**Maximum gap near the Fermi level and change in volume per atom across point defects in crystals that contain carbon**

Below are maximum gap near the Fermi level and change in volume per atom of 6 point defects in crystals that contain carbon. None of the values is measured. They were computed in the unnamed plane-wave code with r2SCAN.

```
crystal    crystal structure                                                                defect  max. gap near the Fermi level (eV)  change in volume (%)
Sc4C3                  I-43d                                            Cd-doped, cell of 28 atoms                               0.675                  0.24
Hf2CN4                 P-3m1                                            Sn-doped, cell of 28 atoms                               2.063                  0.70
Na2MgC2O6                R-3                                             N-doped, cell of 44 atoms                               2.664                  0.75
HfSiC2                P6_3mc  Sb-doped, +0.8% biaxial strain in the (0001) plane, cell of 32 atoms                               0.630                  1.39
MgCN2                   R-3m                                            Ge-doped, cell of 64 atoms                               2.279                  3.61
SiC              zinc blende                                                              12.5% Br                               1.417                  9.73
```

The largest maximum gap near the Fermi level belongs to N-doped Na2MgC2O6, at 2.664 eV. The smallest belongs to Sb-doped HfSiC2, at 0.630 eV. There is no clear pattern between the change in volume per atom and the maximum gap near the Fermi level in this data.